**A look at crystals that contain silver through their volume per atom, maximum atomic spin moment and density**

Here are 11 crystals that contain silver, each with its volume per atom, maximum atomic spin moment and density as calculated by PBE. The calculations were run in CP2K 2026.2.

```
crystal     structure  volume per atom (Å³)  max. spin moment of an atom (μB)  density (g/cm³)
TiAg3      Cu3Au type                18.055                              1.96            8.541
Sr2CrAgO4      P4/mmm                14.931                              3.81            5.548
NiAg             R-3m                14.474                              0.36            9.555
AlCo2Ag        P4/mmm                13.312                              1.46            7.881
CrAgSe2           R3m                21.737                              3.37            6.069
MnAg2Sn       Heusler                19.182                              4.43            8.427
NiAg             Cmmm                14.531                              0.42            9.517
CrAgS2            R3m                18.510                              3.21            5.024
Ni2Ag3          P-3m1                16.682                              0.22            8.779
CrAgTe2           R3m                27.076                              3.59            6.364
FeAg           P4/mmm                15.210                              3.03            8.937
```

The largest maximum atomic spin moment belongs to MnAg2Sn (4.43 μB), while Ni2Ag3 has the smallest (0.22 μB). Crystals with a higher density tend to have a smaller maximum atomic spin moment.

Compare MnAg2Sn and CrAgS2: the density is higher for MnAg2Sn (8.427 g/cm³, against 5.024 g/cm³), while the maximum atomic spin moment is larger (4.43 μB, against 3.21 μB). On average, the maximum atomic spin moment is 0.33 μB for the 3 crystals that contain nickel and 3.11 μB for the remaining ones. It is known that PBE gives slightly too large volumes, and hence slightly too low densities.